Density of states near the Fermi level and maximum atomic spin moment of crystals that contain gold

We calculate the density of states near the Fermi level and maximum atomic spin moment of 6 crystals that contain gold with r2SCAN in GPAW 26.7.0, and the following table reports the results. All structures enter these calculations after a prior relaxation with PBEsol. Unlike the other columns, the mean atomic mass requires no calculation, since the formula determines it.

| crystal | mean atomic mass (u) | DOS within 0.2 eV of the Fermi level (states/eV per atom) | max. spin moment of an atom (μB) |
|---|---|---|---|
| TiAu2 (I4/mmm) | 147.27 | 0.44 | 0.4 |
| MnNiAuGe (F-43m) | 95.81 | 0.50 | 3.9 |
| Mn2Co3Au3 (P-4m2) | 109.70 | 0.52 | 3.9 |
| FeCoAu (Pmm2) | 103.92 | 0.67 | 3.1 |
| Mn2Au3Ir3 (P-4m2) | 159.68 | 0.72 | 4.0 |
| Ni2Au (I4/mmm) | 104.79 | 0.94 | 0.7 |

We find no clear connection between the maximum atomic spin moment and the density of states near the Fermi level of these crystals.